Lattice parameter a and band gap for a set of crystals of space group P3 that contain oxygen: calculated values

The following table contains 9 crystals of space group P3 that contain oxygen. For each, the lattice parameter a and band gap were computed with PBEsol in VASP.

```
crystal,a (Å),band gap (eV)
Hf3GeO8,6.0439,4.6
Ti2GeSnO8,5.7396,3.6
Ti3GeO8,5.8013,3.6
SrAlGaGe2O8,5.3458,3.3
SiGe2SnO8,5.2266,2.9
SiGeSn2O8,5.3579,2.7
SiSn3O8,5.4761,2.3
MgZn4CdO6,5.7240,0.8
Mg4Ta2O9,5.1832,0.0
```

Of the crystals in the table, Hf3GeO8 has the largest band gap at 4.6 eV, and Mg4Ta2O9 the smallest at 0.0 eV. In general, the band gap is larger where the lattice parameter a is larger, with some exceptions. One departure from the trend concerns MgZn4CdO6 and SrAlGaGe2O8. With a lattice parameter a of 5.7240 Å, MgZn4CdO6 lies above SrAlGaGe2O8 at 5.3458 Å, but its band gap, 0.8 eV, is smaller than that of SrAlGaGe2O8, 3.3 eV. The 6 crystals that contain germanium have a mean band gap of 3.5 eV, compared with 1.0 eV for the remaining ones. For Ti2GeSnO8 and MgZn4CdO6, the lattice parameter a values of 5.7396 Å and 5.7240 Å are nearly equal, whereas the band gap values of 3.6 eV and 0.8 eV are not. These results do not demonstrate that all of the crystals can be made, and some exist only as hypothetical structures.